**Films that contain aluminium and their band gap and electron affinity**

The following table contains calculated values: the band gap and electron affinity of 7 films that contain aluminium, obtained with PBE+D3 in VASP 6.6.1. The crystal structures had been relaxed with PBEsol before these calculations.

<table>
<tr><th>crystal</th><th>crystal structure</th><th>film</th><th>band gap (eV)</th><th>electron affinity (eV)</th></tr>
<tr><td>Al4GaAs5(100)</td><td>I-4</td><td>18.0 Å</td><td>0.66</td><td>4.294</td></tr>
<tr><td>Al2O3(100)</td><td>C2/m</td><td>5.7 Å</td><td>4.25</td><td>2.733</td></tr>
<tr><td>GaAlN2(11-20)</td><td>P3m1</td><td>9.4 Å</td><td>2.33</td><td>3.467</td></tr>
<tr><td>AlIn2Sb2As(11-20)</td><td>P3m1</td><td>8.9 Å</td><td>0.90</td><td>3.891</td></tr>
<tr><td>AlGa2Sb3(010)</td><td>Imm2</td><td>19.5 Å</td><td>0.51</td><td>4.048</td></tr>
<tr><td>AlBP2(11-20)</td><td>R3m</td><td>3.5 Å</td><td>1.59</td><td>4.083</td></tr>
<tr><td>Al3As2P(11-20)</td><td>P3m1</td><td>4.0 Å</td><td>2.00</td><td>3.744</td></tr>
</table>

In general, a larger electron affinity goes together with a smaller band gap. Al4GaAs5(100) and AlGa2Sb3(010) form an exception: with electron affinity values of 4.294 eV and 4.048 eV, the band gap of Al4GaAs5(100) (0.66 eV) is larger than that of AlGa2Sb3(010) (0.51 eV). Al4GaAs5(100) shows the largest electron affinity in the table (4.294 eV), while the smallest belongs to Al2O3(100) (2.733 eV).